# A computational survey of work function and density of states near the Fermi level in films with (100) faces

The work function and density of states near the Fermi level of 8 films with (100) faces were determined by PBEsol+D3(BJ) calculations in GPAW 26.7.0 and are presented below. Structural relaxation preceded the present calculations and was carried out with PBEsol.

```json
[
  {"crystal": "RbO2(100)", "crystal structure": "–", "film": "10 Å, Rb at the surface", "work function (eV)": 3.77, "DOS within 0.2 eV of the Fermi level (states/eV per atom)": 1.961},
  {"crystal": "Cu3Sn(100)", "crystal structure": "Pmmn", "film": "6.4 Å", "work function (eV)": 4.68, "DOS within 0.2 eV of the Fermi level (states/eV per atom)": 0.363},
  {"crystal": "Si3GeC2(100)", "crystal structure": "I-4m2", "film": "9.8 Å", "work function (eV)": 4.48, "DOS within 0.2 eV of the Fermi level (states/eV per atom)": 0.130},
  {"crystal": "MgGaN(100)", "crystal structure": "P4/nmm", "film": "7.9 Å", "work function (eV)": 3.73, "DOS within 0.2 eV of the Fermi level (states/eV per atom)": 0.184},
  {"crystal": "InAgSe2(100)", "crystal structure": "P4/nmm", "film": "3.9 Å", "work function (eV)": 4.21, "DOS within 0.2 eV of the Fermi level (states/eV per atom)": 0.230},
  {"crystal": "LiLaBi2(100)", "crystal structure": "P4/nmm", "film": "9.1 Å", "work function (eV)": 3.78, "DOS within 0.2 eV of the Fermi level (states/eV per atom)": 0.440},
  {"crystal": "CuAu3Sn4(100)", "crystal structure": "C2/m", "film": "5.4 Å", "work function (eV)": 4.16, "DOS within 0.2 eV of the Fermi level (states/eV per atom)": 0.452},
  {"crystal": "InSb(100)", "crystal structure": "I-4m2", "film": "14.5 Å", "work function (eV)": 4.26, "DOS within 0.2 eV of the Fermi level (states/eV per atom)": 0.457}
]
```

- The present results reveal no clear association between work function and density of states near the Fermi level.
- Of all entries, Cu3Sn(100) shows the largest work function, 4.68 eV, whereas the work function of MgGaN(100), 3.73 eV, is the smallest.
- RbO2(100) and LiLaBi2(100) are almost identical in work function, with 3.77 eV and 3.78 eV, but differ markedly in density of states near the Fermi level: 1.961 states/eV per atom against 0.440 states/eV per atom.